Below are r2SCAN results for 7 crystals of space group Pmm2 that contain oxygen. The calculations were run in the unnamed plane-wave code and give the band gap, volume per atom and density of each crystal.

```
crystal	band gap (eV)	volume per atom (Å³)	density (g/cm³)
Ti3SiO8	3.31	10.78	3.849
HfSi3O8	4.67	9.72	5.564
TiSi3O8	3.76	10.35	3.479
BaZrO3	3.71	14.87	6.176
ZrSi3O8	4.43	9.66	4.348
HfTi3O8	3.28	11.07	5.626
GeSn3O8	1.51	11.32	6.806
```

There is an inverse tendency between band gap and volume per atom. Crystals with a larger band gap mostly show a smaller volume per atom. An example against the trend is BaZrO3. Its band gap of 3.71 eV exceeds the 3.28 eV of HfTi3O8. Its volume per atom of 14.87 Å³ is nonetheless larger than that of HfTi3O8, which is 11.07 Å³. The volume per atom of BaZrO3 is the largest in this set, at 14.87 Å³. At the other end, ZrSi3O8 has a volume per atom of 9.66 Å³.